**Computed shear modulus, volume per atom, density and Poisson's ratio for a set of crystals that contain niobium**

The table below lists the shear modulus, volume per atom, density and Poisson's ratio of 12 crystals that contain niobium, all calculated with SevenNet-0 in SevenNet 0.13.0.

| crystal | structure | shear modulus (GPa) | volume per atom (Å³) | density (g/cm³) | Poisson's ratio |
|---|---|---|---|---|---|
| NbW2 | I4/mmm | 38.6 | 16.8 | 15.168 | 0.429 |
| TaNb2Al7Co2 | Cm | 34.6 | 15.2 | 6.139 | 0.397 |
| Sr4TaNbAl2O12 | I4/mmm | 100.1 | 12.4 | 5.811 | 0.249 |
| Zr2NbCN2 | P-3m1 | 100.8 | 12.2 | 7.178 | 0.338 |
| NbVSn2O8 | Immm | 60.8 | 12.1 | 5.815 | 0.343 |
| Zr2HfNb2N5 | Cm | 88.5 | 11.8 | 8.704 | 0.361 |
| TaNb4N5 | R-3m | 42.5 | 11.2 | 9.271 | 0.413 |
| NbN | NiAs type | 139.6 | 11.0 | 8.105 | 0.298 |
| Nb3W3C2N4 | Cm | 52.2 | 10.8 | 11.629 | 0.387 |
| Hf2Ti3NbN6 | Cm | 101.6 | 10.6 | 8.827 | 0.337 |
| TiNbN2 | P-6m2 | 141.7 | 10.5 | 6.680 | 0.307 |
| TiNbMoN3 | P3m1 | 49.5 | 10.3 | 7.492 | 0.393 |

The Poisson's ratio runs against the shear modulus here. In most pairs of crystals, the one with the higher shear modulus has the lower Poisson's ratio. Hf2Ti3NbN6 and Sr4TaNbAl2O12 are an example that does not fit. Although the shear modulus of Hf2Ti3NbN6 is higher (101.6 GPa, versus 100.1 GPa for Sr4TaNbAl2O12), its Poisson's ratio is higher (0.337, versus 0.249). In shear modulus, Sr4TaNbAl2O12 and Hf2Ti3NbN6 hardly differ (100.1 GPa and 101.6 GPa). In Poisson's ratio, on the other hand, they are clearly different (0.249 and 0.337). The Poisson's ratio ranges from 0.249 for Sr4TaNbAl2O12 up to 0.429 for NbW2.